## Calculated maximum gap near the Fermi level and maximum atomic spin moment for a set of point defects in crystals that contain phosphorus

Listed below are 11 point defects in crystals that contain phosphorus together with their maximum gap near the Fermi level and maximum atomic spin moment. These quantities were computed with PBE, and the calculations were run in GPAW. The calculations rest on crystal structures obtained beforehand by relaxation with PBEsol.

| crystal | crystal structure | defect | max. gap near the Fermi level (eV) | max. spin moment of an atom (μB) |
|---|---|---|---|---|
| GaInP2 | R3m | In-on-P antisite (next to 1 Ga and 3 In), cell of 28 atoms | 0.524 | 0.000 |
| AlGa7P8 | P3m1 | Al-on-P antisite (site 1 of 8), cell of 48 atoms | 0.514 | 0.000 |
| Al2AsP | R3m | P vacancy, −1% biaxial strain in the (0001) plane, cell of 27 atoms | 0.843 | 0.055 |
| AlGaInP3 | Imm2 | In vacancy, cell of 29 atoms | 1.211 | 0.098 |
| Al2Ga3AsP4 | Cm | P vacancy (site 3 of 4), cell of 29 atoms | 0.823 | 0.112 |
| Al5As3P2 | Cm | Al vacancy (site 2 of 5), cell of 29 atoms | 1.120 | 0.140 |
| PH4F | P6_3mc | F vacancy, cell of 35 atoms | 2.629 | 0.166 |
| Na2PS3 | C2/m | P interstitial, cell of 37 atoms | 0.994 | 0.247 |
| In2PO5 | P-1 | As-doped, cell of 32 atoms | 0.899 | 0.248 |
| Al3AsP2 | P3m1 | Ti-doped, cell of 24 atoms | 0.846 | 0.629 |
| Li2FeP2S6 | P312 | 16.7% Te | 0.271 | 3.162 |

In the present set, the maximum atomic spin moment offers no clear indication of the maximum gap near the Fermi level.